# Table of calculated formation energy and Fermi velocity for crystals of space group R3m that contain boron

Calculations with PBEsol, carried out in Quantum ESPRESSO, provided the formation energy and Fermi velocity of the 8 crystals of space group R3m that contain boron given in the table.

| crystal | formation energy (eV/atom) | mean Fermi velocity (×10⁵ m/s) |
|---|---|---|
| NbSn2B | 0.14 | 4.9 |
| NbPb2B | 0.31 | 4.8 |
| InBSbAs | 0.15 | 8.8 |
| GaBSbP | 0.02 | 10.1 |
| NbGe2B | 0.11 | 6.6 |
| BSbN2 | 0.24 | 5.0 |
| NbSi2B | 0.03 | 5.3 |
| B2SbN | 0.69 | 4.7 |

The Fermi velocities and formation energies in the table are broadly anticorrelated: crystals with a higher Fermi velocity mostly show a lower formation energy. This trend is not followed by InBSbAs and NbSi2B. For InBSbAs, the Fermi velocity is 8.8 ×10⁵ m/s and the formation energy is 0.15 eV/atom, while for NbSi2B they are 5.3 ×10⁵ m/s and 0.03 eV/atom. Thus the Fermi velocity of InBSbAs is higher, but its formation energy is higher.